**Computed ionisation energy and minimum direct gap for films that contain selenium**

Calculations with LDA in VASP 6.6.1 give the ionisation energy and minimum direct gap of 15 films that contain selenium, collected in the table. Prior relaxation of the structures used PBE.

| crystal | crystal structure | film | ionisation energy (eV) | minimum direct gap (eV) |
|---|---|---|---|---|
| BeSe(11-20) | wurtzite | 3.7 Å | 6.680 | 3.706 |
| Cd4SeS3(010) | Cm | 4.2 Å | 6.322 | 2.179 |
| GeSe2(110) | I-42d | 15.0 Å | 6.306 | 1.334 |
| BiSeCl(001) | Pnma | 11.7 Å | 6.267 | 1.605 |
| MgZnSe2(10-10) | P6_3mc | 7.2 Å | 6.154 | 1.772 |
| Cd3SeS2(11-20) | P3m1 | 6.4 Å | 6.045 | 1.506 |
| ZnHgSe2(11-20) | P3m1 | 6.3 Å | 5.982 | 1.352 |
| HgCdSe2(11-20) | P3m1 | 4.4 Å | 5.946 | 1.630 |
| LiGaSe2(11-20) | R3m | 8.1 Å | 5.945 | 1.201 |
| BeCdTeSe(11-20) | P3m1 | 12.5 Å | 5.696 | 1.395 |
| ZnSe2(110) | Pa-3 | 4.5 Å | 5.533 | 1.113 |
| Al2SeS(100) | Pmn2_1 | 5.6 Å | 5.192 | 1.003 |
| Sn2SeS(100) | Pmn2_1 | 4.1 Å | 5.145 | 0.994 |
| Sn2Sb2Se5(010) | Cm | 5.9 Å | 5.061 | 1.107 |
| SnPbSe2(11-20) | R-3m | 8.7 Å | 4.820 | 0.894 |

Crystals with a higher ionisation energy tend to have a larger minimum direct gap as well. The trend does not hold for GeSe2(110) and HgCdSe2(11-20). Although the ionisation energy of GeSe2(110) is higher (6.306 eV versus 5.946 eV), its minimum direct gap, 1.334 eV, is smaller than that of HgCdSe2(11-20), 1.630 eV.